The table covers 16 crystals that contain oxygen. Each row gives shear modulus and formation energy as calculated with LDA, using SIESTA 5.4.2.

| crystal | structure | shear modulus (GPa) | formation energy (eV/atom) |
|---|---|---|---|
| W2S5O | I4/mmm | 47.16 | -0.600 |
| CdSn5O6 | Cm | 23.33 | -1.530 |
| Zn3CdO4 | P-43m | 28.91 | -1.575 |
| Ca4SbPO | I4mm | 41.48 | -1.905 |
| LiInO2 | P4/nmm | 44.60 | -1.917 |
| SiGeSn2O8 | I-4m2 | 78.15 | -2.064 |
| ReMoO6 | P4/mmm | 129.50 | -2.179 |
| SrMo2PbO8 | I-4 | 32.04 | -2.547 |
| LiTaNbAgO6 | R3 | 65.99 | -2.660 |
| SrNb2PbO6 | Fm-3m | 67.83 | -2.973 |
| Ba2TaPO6 | P4/mmm | 95.08 | -2.983 |
| MgO | rock salt | 137.20 | -3.146 |
| KTaO3 | cubic perovskite | 139.57 | -3.169 |
| Ba2CaMoO6 | Fm-3m | 77.19 | -3.222 |
| BaSrNb2O6 | P4/mmm | 104.07 | -3.464 |
| ZrO2 | P2_1/c | 93.58 | -3.950 |

KTaO3 has the highest shear modulus in the table, 139.57 GPa, and CdSn5O6 the lowest, 23.33 GPa. On the whole, the formation energy falls as the shear modulus rises: where the shear modulus is higher, the formation energy tends to be lower. Against this tendency, ReMoO6 has a higher shear modulus than Ba2CaMoO6 (129.50 GPa against 77.19 GPa) and yet a higher formation energy (-2.179 eV/atom against -3.222 eV/atom).